## Calculated degree of spin polarisation near the Fermi level, density of states near the Fermi level and maximum atomic spin moment for crystals of space group P-6m2 that contain sulfur

Let's look at 9 crystals of space group P-6m2 that contain sulfur. We use GPAW with LDA to calculate their degree of spin polarisation near the Fermi level, density of states near the Fermi level and maximum atomic spin moment, and the table sums them up. We take the crystal structures as relaxed beforehand with PBE+D3(BJ), and compute everything here on top of them. Unlike the other columns, the mean atomic mass follows from the formula rather than from the calculations.

| crystal | mean atomic mass (u) | degree of spin polarisation (%) | DOS within 0.2 eV of the Fermi level (states/eV per atom) | max. spin moment of an atom (μB) |
|---|---|---|---|---|
| TaVS4 | 60.0 | 14.9 | 0.763 | 0.6 |
| VBiS4 | 64.7 | 21.4 | 0.840 | 0.4 |
| NbMnS4 | 46.0 | 26.3 | 0.709 | 1.1 |
| ZrReTe2S2 | 99.5 | 6.0 | 0.853 | 0.2 |
| TaFeS4 | 60.8 | 13.6 | 0.690 | 1.2 |
| TiReTe2S2 | 92.2 | 3.0 | 0.845 | 0.1 |
| NbFeS4 | 46.2 | 12.4 | 0.716 | 1.2 |
| TaMnS4 | 60.7 | 27.0 | 0.692 | 1.1 |
| VWSe2S2 | 76.1 | 3.8 | 0.423 | 0.5 |

When the mean atomic mass goes up, the maximum atomic spin moment mostly goes down. Take TaFeS4 and TaVS4. The mean atomic mass of TaFeS4 is higher, 60.8 u against 60.0 u, but its maximum atomic spin moment, 1.2 μB, is larger than that of TaVS4, 0.6 μB. For TaVS4 we find a mean atomic mass of 60.0 u and a maximum atomic spin moment of 0.6 μB. For TaFeS4 the mean atomic mass is about the same, 60.8 u, but the maximum atomic spin moment is clearly different, 1.2 μB.